In this example, 9 crystals that contain oxygen are compared. Their band gaps were calculated with WC, using FLEUR MaX-R8.1. The structures were not relaxed in these calculations. They had already been relaxed with LDA. No calculation is needed for the mean atomic mass, since it follows from the formula of each crystal.

```
crystal,band gap (eV),mean atomic mass (u)
SiO2 (Fd-3m),5.61,20.03
MgZnO2 (P4/mmm),1.75,30.42
CuScO2 (P6_3/mmc),2.32,35.12
Ge3SnO8 (C2/m),1.52,38.72
ZrO2 (P2_1/c),3.64,41.07
LiInO (P4/mmm),0.00,45.92
CrPdO2 (C2/m),0.00,47.60
Ta2O5 (I4/mmm),1.67,63.13
WO2 (rutile),0.00,71.95
```

As a rule, crystals with a higher mean atomic mass are seen to have a smaller band gap, although there are exceptions. The trend does not hold everywhere. Compared with MgZnO2, ZrO2 has a higher mean atomic mass (41.07 u against 30.42 u), but its band gap is larger (3.64 eV against 1.75 eV).